For 9 crystals of two elements, the table shows the mean nearest-neighbour distance and density. These were obtained from PET-OMAD-S calculations in UPET. The mean atomic mass is not a result of the calculations. It follows from the formula.

```
crystal   structure  mean nearest-neighbour distance (Å)  density (g/cm³)  mean atomic mass (u)
TaW3     Cu3Au type                                2.858            18.42                183.12
CaBr2      fluorite                                3.049             3.80                 66.63
SnSe      rock salt                                2.973             6.24                 98.84
TaAl           C2/m                                2.795            10.45                103.97
Li3Cu    Cu3Au type                                2.761             2.35                 21.09
Ta3Si5       P4/mmm                                2.742             9.58                 85.41
TaMo4          R-3m                                2.657            11.57                112.95
ZrS          P4/nmm                                2.590             5.94                 61.64
Zr2Cu        I4/mmm                                2.822             7.27                 82.00
```

The density ranges from 2.35 g/cm³ for Li3Cu to 18.42 g/cm³ for TaW3. The density and the mean atomic mass tend to rise together. Where the density is higher, the mean atomic mass is mostly higher too. Ta3Si5 and SnSe go against this tendency. The density of Ta3Si5 is higher, 9.58 g/cm³ against 6.24 g/cm³. Yet its mean atomic mass is lower, 85.41 u against 98.84 u. SnSe has the heavier atoms, yet it is the less dense of the two. The reason is the volume per atom, 26.28 Å³ for SnSe and 14.80 Å³ for Ta3Si5. The extra room more than makes up for the extra mass. The 4 crystals that contain tantalum have a mean density of 12.51 g/cm³. For the others, the mean is 5.12 g/cm³.